Comparing density and volume per atom in crystals with the rock-salt structure

Using VASP 6.6.1 with PBE+D4, the density and volume per atom were calculated for 13 crystals with the rock-salt structure. The table below shows what came out. The mean atomic mass is given for reference. It follows from the formula and is not something the calculations produce.

<table>
<tr><th>crystal</th><th>mean atomic mass (u)</th><th>density (g/cm³)</th><th>volume per atom (Å³)</th></tr>
<tr><td>LiH</td><td>4</td><td>0.9</td><td>7.72</td></tr>
<tr><td>NaB</td><td>17</td><td>1.5</td><td>18.95</td></tr>
<tr><td>NaCl</td><td>29</td><td>2.2</td><td>22.34</td></tr>
<tr><td>MgO</td><td>20</td><td>3.6</td><td>9.38</td></tr>
<tr><td>AlN</td><td>20</td><td>4.2</td><td>8.20</td></tr>
<tr><td>MnO</td><td>35</td><td>5.5</td><td>10.63</td></tr>
<tr><td>SnSe</td><td>99</td><td>6.2</td><td>26.61</td></tr>
<tr><td>CoO</td><td>37</td><td>6.7</td><td>9.35</td></tr>
<tr><td>InAs</td><td>95</td><td>6.9</td><td>22.85</td></tr>
<tr><td>HoSe</td><td>122</td><td>8.4</td><td>24.07</td></tr>
<tr><td>HgTe</td><td>164</td><td>9.9</td><td>27.56</td></tr>
<tr><td>PtSe</td><td>137</td><td>12.7</td><td>17.86</td></tr>
<tr><td>HfN</td><td>96</td><td>13.9</td><td>11.46</td></tr>
</table>

There is a tendency in the table: where the mean atomic mass is higher, the volume per atom is usually larger as well. It is a tendency, not a strict law, so some crystals may not follow it. We can see an exception when we compare CoO with NaB. CoO has the higher mean atomic mass (37 u against 17 u), and yet its volume per atom of 9.35 Å³ is smaller than the 18.95 Å³ of NaB. If we pick out the 3 crystals that contain oxygen, their mean volume per atom comes to 9.79 Å³. The others have a mean volume per atom of 18.76 Å³.